This table collects the band gap, density and volume per atom of 10 crystals that contain chlorine. The values come from vdW-DF-cx calculations carried out in SIESTA.

| crystal | structure | band gap (eV) | density (g/cm³) | volume per atom (Å³) |
|---|---|---|---|---|
| Cs2NaLaCl6 | P4/mmm | 2.73 | 3.1 | 34.4 |
| BiTeCl | P6_3mc | 1.15 | 6.3 | 32.6 |
| K2PtCl4 | P4/mmm | 1.67 | 3.6 | 27.4 |
| ZrHfCl8 | P-1 | 3.50 | 3.4 | 27.1 |
| CuAuICl | Pmm2 | 0.20 | 6.5 | 26.9 |
| CdCl2 | R-3m | 3.54 | 4.1 | 24.7 |
| PdBrCl | R3m | 0.00 | 5.7 | 21.7 |
| AlAgPCl | R3m | 0.00 | 4.3 | 19.4 |
| AlAuNCl | R3m | 0.00 | 5.9 | 19.2 |
| Ta4WN4Cl4 | P3m1 | 0.00 | 8.5 | 16.6 |

A larger band gap generally goes with a larger volume per atom. An exception is CdCl2. With a larger band gap than BiTeCl (3.54 eV and 1.15 eV), it has the smaller volume per atom (24.7 Å³ and 32.6 Å³).